Listed below are the ionisation energy and band gap of 15 films that contain arsenic. The numbers come from calculations with PBE as the method and CP2K 2026.2 as the code. Lattice and atomic positions were taken from an earlier relaxation carried out with LDA.

| crystal | crystal structure | film | ionisation energy (eV) | band gap (eV) |
|---|---|---|---|---|
| Ga3SbAsP(11-20) | P3m1 | 4.0 Å | 5.08 | 1.5 |
| Ga2In2As3P(11-20) | R3m | 10.2 Å | 4.92 | 0.8 |
| PdAs2(001) | Pa-3 | 6.0 Å | 4.68 | 0.2 |
| Al2AsP(11-20) | P3m1 | 9.8 Å | 5.68 | 1.7 |
| In2SbAs(110) | – | 9 Å, As at the surface | 4.69 | 0.7 |
| Ga2InAs3(100) | Imm2 | 6.1 Å | 4.93 | 0.2 |
| GaInAsN(11-20) | P3m1 | 7.1 Å | 4.52 | 0.3 |
| ZnGeAs2(110) | I-42d | 7.9 Å | 4.88 | 0.4 |
| Hg2AsI(11-20) | R3m | 8.9 Å | 5.09 | 1.3 |
| GaInSbAs(11-20) | R3m | 8.5 Å | 4.71 | 0.8 |
| Ga3AsP2(11-20) | P3m1 | 5.8 Å | 5.24 | 0.3 |
| InAgAsI(11-20) | R3m | 6.5 Å | 5.25 | 1.0 |
| Al2Ga3As2P3(11-20) | R3m | 3.9 Å | 5.71 | 1.9 |
| Ga5AsP2N2(11-20) | R3m | 7.2 Å | 5.21 | 1.1 |
| Ga2AsP(11-20) | R3m | 9.7 Å | 5.10 | 0.8 |

The ionisation energy spans from 4.52 eV for GaInAsN(11-20) to 5.71 eV for Al2Ga3As2P3(11-20). In most pairs of crystals, the one with the larger band gap also has the higher ionisation energy.

Ga2In2As3P(11-20) and Ga3AsP2(11-20) go against this tendency: Ga2In2As3P(11-20) has the larger band gap (0.8 eV against 0.3 eV), yet its ionisation energy is lower, 4.92 eV against 5.24 eV. The tendency is broken by In2SbAs(110) and Ga2InAs3(100) as well. Here the larger band gap belongs to In2SbAs(110), 0.7 eV as opposed to 0.2 eV, whereas the ionisation energy is lower for In2SbAs(110) (4.69 eV) than for Ga2InAs3(100) (4.93 eV). Averaged over the 7 crystals that contain phosphorus, the ionisation energy is 5.28 eV, and over the remaining ones it is 4.84 eV.